### Calculated minimum direct gap, formation energy and volume per atom of crystals that contain scandium

For 9 crystals that contain scandium, the minimum direct gap, formation energy and volume per atom given below were calculated with r2SCAN+rVV10 using the unnamed code. The mean atomic mass is given by the composition alone and requires no calculation of the crystal.

```
crystal,structure,minimum direct gap (eV),mean atomic mass (u),formation energy (eV/atom),volume per atom (Å³)
Sc2Ge2Te4Se,Cm,1.16,91.6,-0.838,27.81
Sc2Te2Se,R-3m,1.28,84.8,-1.562,27.46
Sc6InN7,C2/m,1.31,34.5,-1.934,11.49
Sc4AlN5,Immm,1.16,27.7,-2.046,10.75
Li12Sc4SO11,Amm2,0.30,16.8,-2.326,11.60
ScTaO4,Pnc2,4.14,48.3,-3.520,11.55
ScTaO4,Pc,3.65,48.3,-3.521,10.72
Sc2O3,C2/m,4.49,27.6,-3.846,11.94
Sc2O3,R-3c,4.87,27.6,-3.894,11.60
```

In most pairs of crystals, the one whose minimum direct gap is larger has the lower formation energy. One departure from the trend concerns Sc2Te2Se and Li12Sc4SO11. The minimum direct gap is 1.28 eV for Sc2Te2Se and 0.30 eV for Li12Sc4SO11, while the formation energy is −1.562 eV/atom and −2.326 eV/atom respectively, so the formation energy of Sc2Te2Se is higher. The mean formation energy is −3.421 eV/atom for the 5 crystals that contain oxygen and −1.595 eV/atom for all other crystals in the table. The formation energy ranges from −3.894 eV/atom for Sc2O3 (R-3c) to −0.838 eV/atom for Sc2Ge2Te4Se.